Listed are 12 niobium vacancies. For each, outward shift of the neighbours, density of states near the Fermi level and maximum shift of a host atom were calculated with PBEsol, using the unnamed code.

| crystal | crystal structure | defect | mean outward shift of neighbours (Å) | DOS within 0.4 eV of the Fermi level (states/eV per atom) | max. shift of a host atom (Å) |
|---|---|---|---|---|---|
| Nb15In | Pm-3m | Nb vacancy (site 2 of 4), cell of 31 atoms | -0.11 | 1.08 | 0.13 |
| ZrNb3C4 | R-3m | Nb vacancy (site 2 of 2), cell of 31 atoms | 0.04 | 0.29 | 0.06 |
| NbW3 | P4/mmm | Nb vacancy, cell of 31 atoms | -0.04 | 0.56 | 0.04 |
| Nb2Co9W | R3m | Nb vacancy (site 2 of 2), cell of 35 atoms | -0.09 | 1.11 | 0.11 |
| Nb3Ru | P4/mmm | Nb vacancy (next to 4 Nb and 4 Ru), cell of 31 atoms | -0.01 | 0.75 | 0.06 |
| Nb5C2N3 | P-6m2 | Nb vacancy (next to 6 C), cell of 39 atoms | 0.12 | 0.36 | 0.14 |
| Nb | bcc | Nb vacancy, cell of 31 atoms | -0.14 | 1.23 | 0.14 |
| NbO | Pm-3m | Nb vacancy, cell of 23 atoms | 0.03 | 0.38 | 0.07 |
| Nb10Si6C | P-31m | Nb vacancy (site 2 of 3), cell of 33 atoms | -0.11 | 0.46 | 0.12 |
| Nb3S4 | P6_3/m | Nb vacancy, cell of 27 atoms | -0.04 | 0.44 | 0.15 |
| Nb4C3 | R-3m | Nb vacancy (3-fold site), cell of 27 atoms | 0.01 | 0.39 | 0.11 |
| HfTaNb4N6 | Amm2 | Nb vacancy (site 1 of 4), cell of 23 atoms | 0.08 | 0.28 | 0.09 |

Density of states near the Fermi level ranges from 0.28 states/eV per atom for the Nb vacancy in HfTaNb4N6 to 1.23 states/eV per atom for the Nb vacancy in Nb. The data show a general tendency for outward shift of the neighbours to fall as density of states near the Fermi level rises. The Nb vacancy in Nb3Ru and the Nb vacancy in Nb10Si6C do not follow this tendency. The density of states near the Fermi level of the Nb vacancy in Nb3Ru is higher (0.75 states/eV per atom vs. 0.46 states/eV per atom), yet its outward shift of the neighbours is larger than that of the Nb vacancy in Nb10Si6C (-0.01 Å vs. -0.11 Å). Mean density of states near the Fermi level: 0.38 states/eV per atom for the 4 crystals that contain carbon, 0.73 states/eV per atom for the rest.